The following table contains calculated maximum atomic spin moment and density of states near the Fermi level for 6 point defects in crystals that contain vanadium. The calculations were done with r2SCAN in GPAW. Before these calculations, I relaxed all structures with PBEsol.

| crystal | crystal structure | defect | max. spin moment of an atom (μB) | DOS within 0.4 eV of the Fermi level (states/eV per atom) |
|---|---|---|---|---|
| VIr3 | Cu3Au type | Mn-doped, cell of 32 atoms | 3.495 | 0.594 |
| ZrVCoSi2 | I-4m2 | 25% Ge | 1.227 | 0.540 |
| VGe3 | Pm-3n | V vacancy, cell of 31 atoms | 1.791 | 0.508 |
| TiVBe4 | F-43m | 25% Zr | 1.790 | 0.354 |
| VO2 | P4_2/mnm | 25% Co | 0.775 | 0.354 |
| Mg2VO4 | spinel | As-doped, cell of 28 atoms | 1.214 | 0.228 |

There is a general tendency for the density of states near the Fermi level to be higher when the maximum atomic spin moment is larger. For the V vacancy in VGe3 and ZrVCoSi2 with 25% Ge, the trend is reversed: the V vacancy in VGe3 has the larger maximum atomic spin moment of the two (1.791 μB and 1.227 μB), but the density of states near the Fermi level of the V vacancy in VGe3 (0.508 states/eV per atom) is lower than that of ZrVCoSi2 with 25% Ge (0.540 states/eV per atom).